**Computed maximum shift of a host atom and outward shift of the neighbours in point defects in crystals that contain aluminium**

Here we consider 8 point defects in crystals that contain aluminium and report their maximum shift of a host atom and outward shift of the neighbours, which were calculated at the CHGNet 0.3.0+D3(BJ) level with the chgnet package.

| crystal | crystal structure | defect | max. shift of a host atom (Å) | mean outward shift of neighbours (Å) |
|---|---|---|---|---|
| AlGa4P5 | Imm2 | Ga vacancy (site 2 of 2), cell of 29 atoms | 0.44 | -0.38 |
| AlN | wurtzite | N-on-Al antisite, cell of 36 atoms | 0.32 | -0.07 |
| Al2Ga4P3N3 | P3m1 | Ga-on-P antisite (site 2 of 3), cell of 36 atoms | 0.20 | 0.08 |
| Al4InAs3P2 | R3m | As-on-P antisite (next to 3 Al and 1 In), cell of 30 atoms | 0.14 | 0.09 |
| VAl3O6 | R3 | V vacancy, cell of 39 atoms | 0.26 | 0.10 |
| Sc3AlN4 | I4/mmm | Al vacancy, cell of 31 atoms | 0.21 | 0.19 |
| Al2Ga3In3N8 | P3m1 | Ga vacancy (site 3 of 3), cell of 47 atoms | 0.33 | 0.24 |
| Al2InN3 | P3m1 | N vacancy (site 2 of 6), cell of 35 atoms | 0.49 | 0.33 |

For these crystals, the outward shift of the neighbours and the maximum shift of a host atom appear to vary independently of one another. For the 3 entries that contain indium, the mean outward shift of the neighbours comes to 0.22 Å. The other entries average -0.02 Å.